**Computed densities of states near the Fermi level for crystals that contain hafnium**

I calculated the densities of states near the Fermi level of 15 crystals that contain hafnium with AM05 in VASP and list the results in the table below. All structures were relaxed with r2SCAN prior to the calculations reported here. Unlike the other columns, the mean atomic mass requires no calculation and is derived from the formula alone.

<table>
<tr><th>crystal</th><th>structure</th><th>DOS within 0.2 eV of the Fermi level (states/eV per atom)</th><th>mean atomic mass (u)</th></tr>
<tr><td>Hf3Bi</td><td>P6_3/mmc</td><td>1.25</td><td>186</td></tr>
<tr><td>Hf2Rh</td><td>I4/mcm</td><td>1.20</td><td>153</td></tr>
<tr><td>HfVSiC</td><td>R3m</td><td>0.75</td><td>67</td></tr>
<tr><td>HfTiVN3</td><td>I4mm</td><td>0.52</td><td>53</td></tr>
<tr><td>Hf3NbN4</td><td>Pm-3m</td><td>0.40</td><td>86</td></tr>
<tr><td>Hf3TiN4</td><td>Pm-3m</td><td>0.38</td><td>80</td></tr>
<tr><td>Hf2CN</td><td>R3m</td><td>0.33</td><td>96</td></tr>
<tr><td>ZrHf3N4</td><td>Pm-3m</td><td>0.32</td><td>85</td></tr>
<tr><td>Hf3InN4</td><td>Pm-3m</td><td>0.32</td><td>88</td></tr>
<tr><td>HfPdTe2S2</td><td>P2/m</td><td>0.31</td><td>101</td></tr>
<tr><td>HfTiCN</td><td>R3m</td><td>0.31</td><td>63</td></tr>
<tr><td>ScHf3N4</td><td>Pm-3m</td><td>0.26</td><td>80</td></tr>
<tr><td>Hf2WMoN4</td><td>C2/m</td><td>0.25</td><td>87</td></tr>
<tr><td>Hf2InC</td><td>P6_3/mmc</td><td>0.25</td><td>121</td></tr>
<tr><td>Zr3HfC3N</td><td>R3m</td><td>0.17</td><td>63</td></tr>
</table>

In these data, knowing the mean atomic mass of a crystal says little about its density of states near the Fermi level.